The table below lists density and lattice parameter a for 16 crystals with the zinc-blende structure, calculated with PBE in VASP 6.6.1. The mean atomic mass column comes from the formulas, not from the calculations.

```
crystal  density (g/cm³)  a (Å)  mean atomic mass (u)
MgS                 2.03   5.69                  28.2
LiTi                2.21   5.49                  27.4
CsH                 2.60   7.00                  67.0
BC                  2.79   3.79                  11.4
MgSe                3.19   5.99                  51.6
NbP                 4.73   5.58                  61.9
TiTe                4.77   6.25                  87.7
GaO                 4.94   4.87                  42.9
ZrC                 5.20   5.09                  51.6
NbAs                5.67   5.81                  83.9
NbSb                5.72   6.29                 107.3
PbAs                6.38   6.65                 141.1
NiSb                6.44   5.71                  90.2
MgRe                6.52   5.99                 105.3
MoBi                8.04   6.32                 152.5
PtGe               10.06   5.61                 133.9
```

Broadly, a higher mean atomic mass comes with a higher density in this table, although the pattern is not strict. Compare CsH and GaO: mean atomic mass 67.0 u and 42.9 u, density 2.60 g/cm³ and 4.94 g/cm³. Here the crystal with the higher mean atomic mass has the lower density, against the trend. Although CsH has heavier atoms than GaO, its density is lower. This comes entirely from the volume per atom, which is 42.8 Å³ for CsH and 14.4 Å³ for GaO. Density is mean atomic mass divided by that volume, so the extra room more than offsets the extra mass. PtGe has the highest density here, at 10.06 g/cm³, and MgS the lowest, at 2.03 g/cm³.